This table holds the density and minimum optical phonon frequency for 16 crystals of space group Cmmm. None of it is measured: the numbers were computed with MACE-MPA-0, using MACE.

\begin{tabular}{lrr}
\hline
crystal & density (g/cm³) & min. optical phonon at Γ (cm⁻¹) \\
\hline
GeSnS4 & 4.0 & -68.7 \\
TiCO4 & 4.0 & -765.1 \\
ScNbO4 & 4.5 & -143.6 \\
NbSi3O8 & 4.6 & -364.2 \\
YNbO4 & 4.9 & -211.2 \\
BaCu3O4 & 5.2 & 100.1 \\
NbGaO4 & 5.5 & -57.0 \\
ScAlGa2N4 & 5.6 & 93.5 \\
Ba2SrTi3O9 & 5.6 & -200.6 \\
Mn4AlGaB4 & 6.5 & 123.6 \\
Sr2CaTa3O9 & 7.5 & -113.9 \\
TaRu3O8 & 7.6 & 83.6 \\
IrRu3O8 & 7.8 & 142.7 \\
Mn2Ni5Pt & 10.2 & 127.6 \\
FeNi2Pt & 12.1 & 91.1 \\
TaNb & 12.4 & 103.2 \\
\hline
\end{tabular}

Where the minimum optical phonon frequency is higher, the density is usually higher too. For BaCu3O4 and Sr2CaTa3O9 the rule breaks down. The minimum optical phonon frequency is 100.1 cm⁻¹ for BaCu3O4 and -113.9 cm⁻¹ for Sr2CaTa3O9, while the density is 5.2 g/cm³ for BaCu3O4 and 7.5 g/cm³ for Sr2CaTa3O9, so the density of BaCu3O4 is lower. For the 3 entries that contain tantalum, the mean density comes to 9.2 g/cm³. For all other entries it is 6.2 g/cm³. The table lists imaginary phonon frequencies as negative values. Where one occurs, the structure cannot be taken as stable in the form given.